### Fermi velocity and density of states near the Fermi level of crystals of the WC type

For 15 crystals of the WC type, the table gives Fermi velocity and density of states near the Fermi level. The values come from WC calculations that I run in FLEUR. The geometries are those relaxed with r2SCAN, a separate step with another method. No calculation goes into the mean atomic mass. The formula fixes it.

\begin{tabular}{lrrr}
\hline
crystal & mean Fermi velocity (×10⁵ m/s) & mean atomic mass (u) & DOS within 0.2 eV of the Fermi level (states/eV per atom) \\
\hline
TiTe & 1.937 & 87.73 & 0.3 \\
TiS & 2.140 & 39.96 & 0.2 \\
ZrTe & 2.631 & 109.41 & 0.2 \\
TiN & 2.725 & 30.94 & 0.7 \\
VS & 3.444 & 41.50 & 0.8 \\
TaC & 3.665 & 96.48 & 0.8 \\
LuTe & 3.746 & 151.28 & 1.0 \\
InN & 3.812 & 64.41 & 0.2 \\
TaP & 4.145 & 105.96 & 0.2 \\
IrMo & 5.750 & 144.09 & 0.8 \\
MoP & 6.009 & 63.46 & 0.4 \\
MoN & 6.267 & 54.98 & 0.5 \\
WN & 7.141 & 98.92 & 0.5 \\
SnC & 7.947 & 65.36 & 0.5 \\
BP & 14.296 & 20.89 & 0.3 \\
\hline
\end{tabular}

Sorting by density of states near the Fermi level does not bring the Fermi velocity into any clear order in this set.